**Table of formation energy, Poisson's ratio and minimum optical phonon frequency for crystals that contain silicon**

Listed below are 7 crystals that contain silicon together with their formation energy, Poisson's ratio and minimum optical phonon frequency, as obtained from calculations with SevenNet-0 in SevenNet.

\begin{tabular}{lrrrr}
\hline
crystal & structure & formation energy (eV/atom) & Poisson's ratio & min. optical phonon at Γ (cm⁻¹) \\
\hline
SiGeO4 & Cmmm & -2.129 & 0.243 & 201 \\
Mg2HfSiO6 & R3 & -2.921 & 0.274 & 165 \\
Si2GeSn3S12 & P1 & -0.373 & 0.278 & 41 \\
Si5Sn2C & Cmm2 & 0.312 & 0.329 & 74 \\
Fe13Si3 & Pm-3m & -0.259 & 0.360 & 59 \\
HfWSi2 & Pmc2\_1 & -0.503 & 0.380 & 75 \\
TiPd3Si8 & Pm-3m & -0.223 & 0.489 & -46 \\
\hline
\end{tabular}

Of all crystals listed, SiGeO4 shows the highest minimum optical phonon frequency (201 cm⁻¹). At the other end of the range stands TiPd3Si8, with -46 cm⁻¹. Ordering the crystals by formation energy shows that the minimum optical phonon frequency mostly runs the other way. Those with a higher formation energy usually have a lower minimum optical phonon frequency. Against this tendency, Si5Sn2C has a higher formation energy than Si2GeSn3S12 (0.312 eV/atom and -0.373 eV/atom) but a higher minimum optical phonon frequency (74 cm⁻¹ and 41 cm⁻¹). The phonon frequencies are listed in the table, where imaginary values are reported as negative numbers. Any such value implies that the structure is unstable in this configuration.